Listed here are 11 films that contain nitrogen and their mean nearest-neighbour distance and surface energy, each value calculated by GPAW with PBE.

```
crystal        crystal structure    film  mean nearest-neighbour distance (Å)  surface energy (J/m²)
HfNF(100)                 Pmn2_1   8.3 Å                                 2.03                   1.85
YN(001)                rock salt  12.3 Å                                 2.37                   0.99
YAlN2(11-20)                 R3m   6.8 Å                                 1.96                   0.81
Si3N4(0001)               P6_3/m   4.4 Å                                 1.68                   2.79
NbNO(110)                 I4_1md   5.6 Å                                 1.88                   1.09
Hf2TiN3(001)              I4/mmm   6.7 Å                                 2.16                   1.18
V2CN(110)                 P4/mmm   8.3 Å                                 2.00                   1.10
Ti2CN(110)                P4/mmm   8.6 Å                                 2.08                   1.36
WSiN2(11-20)                P3m1   7.2 Å                                 1.84                   1.84
YAl3N4(11-20)               P3m1   8.2 Å                                 1.91                   1.09
ZrN(001)               rock salt   9.2 Å                                 2.21                   1.43
```

No clear relation between mean nearest-neighbour distance and surface energy shows in this table. Of all entries, YN(001) has the largest mean nearest-neighbour distance, 2.37 Å, and Si3N4(0001) the smallest mean nearest-neighbour distance, 1.68 Å.